Here 10 crystals that contain rhenium appear with their maximum zone-centre phonon frequency without LO shift, mean nearest-neighbour distance, formation energy and minimum optical phonon frequency, each computed with MACE-MPA-0 using MACE.

```
crystal	structure	max. phonon at Γ, no LO shift (cm⁻¹)	mean nearest-neighbour distance (Å)	formation energy (eV/atom)	min. optical phonon at Γ (cm⁻¹)
Re3Si	Pm-3n	320.2	2.491	0.2566	-72.07
K2ReBr3Cl3	R3m	299.1	2.700	-1.2782	-28.04
NiReGe	half-Heusler	193.8	2.444	0.4456	135.75
Ta3Re7	P3m1	159.4	2.748	0.1153	-64.77
Co5Re3	Pmm2	224.2	2.515	0.0986	64.55
TaNb2Re	P2/m	248.2	2.751	-0.1717	125.81
Cd2ReC2	Imm2	524.4	2.165	0.9154	-184.72
V3Re7	P3m1	197.6	2.701	0.0977	-129.42
Mg4ReN4	P-43m	525.8	2.067	-0.1165	91.43
Re3P	I-42m	452.6	2.404	-0.0915	-30.45
```

In most pairs of crystals, the one with the larger mean nearest-neighbour distance has the lower maximum zone-centre phonon frequency without LO shift. K2ReBr3Cl3 breaks the pattern relative to NiReGe. Its mean nearest-neighbour distance is larger (2.700 Å against 2.444 Å), and still its maximum zone-centre phonon frequency without LO shift is higher (299.1 cm⁻¹ against 193.8 cm⁻¹). Of all entries, Mg4ReN4 reaches the highest maximum zone-centre phonon frequency without LO shift (525.8 cm⁻¹), while Ta3Re7 stays at the lowest (159.4 cm⁻¹). The table lists imaginary frequencies as negative numbers. Any negative value therefore tells us that the structure is unstable as given.